In the table I have put together the change in volume per atom and distance to the site's neighbours of 13 zirconium-doped crystals. I calculated every value myself in UPET at the PET-OMat-S+D3(BJ) level.

```
crystal    crystal structure                      defect  change in volume (%)  mean distance to neighbours (Å)
K2TaNbO6                  Pm  Zr-doped, cell of 40 atoms                   1.7                             2.10
CaF2                fluorite  Zr-doped, cell of 24 atoms                  -0.2                             2.36
Hf5Se4S6                P3m1  Zr-doped, cell of 45 atoms                   0.1                             2.57
Bi3SbTe6                  Cm  Zr-doped, cell of 30 atoms                  -0.9                             2.96
AgBiSCl2                Cmcm  Zr-doped, cell of 30 atoms                  -2.0                             2.69
HfTiO4                 I-4m2  Zr-doped, cell of 30 atoms                   0.3                             2.08
HfTiCl8                   P2  Zr-doped, cell of 40 atoms                   1.4                             2.50
TiSiO4                  Pnc2  Zr-doped, cell of 24 atoms                   2.7                             2.08
ThSnI6                 P-31c  Zr-doped, cell of 32 atoms                  -2.2                             2.87
Na3VO4                 I-42m  Zr-doped, cell of 32 atoms                   3.0                             1.97
LuScTa2O8                 P2  Zr-doped, cell of 24 atoms                   1.3                             2.11
K2NbBiO6               Fm-3m  Zr-doped, cell of 40 atoms                  -0.3                             2.11
LiNbO3                   R-3  Zr-doped, cell of 40 atoms                   2.3                             2.11
```

When I compared the change in volume per atom with the distance to the site's neighbours, a larger change in volume per atom was most of the time linked to a smaller distance to the site's neighbours. I noticed at least one case that does not fit. With 2.3 %, the change in volume per atom of Zr-doped LiNbO3 is larger than the 0.3 % of Zr-doped HfTiO4, but the distance to the site's neighbours of Zr-doped LiNbO3 is larger, at 2.11 Å against 2.08 Å. The change in volume per atom ranges from -2.2 % for Zr-doped ThSnI6 to 3.0 % for Zr-doped Na3VO4. I split the table into the 7 crystals that contain oxygen and the rest. The first group has a mean change in volume per atom of 1.6 %, the second one of -0.6 %.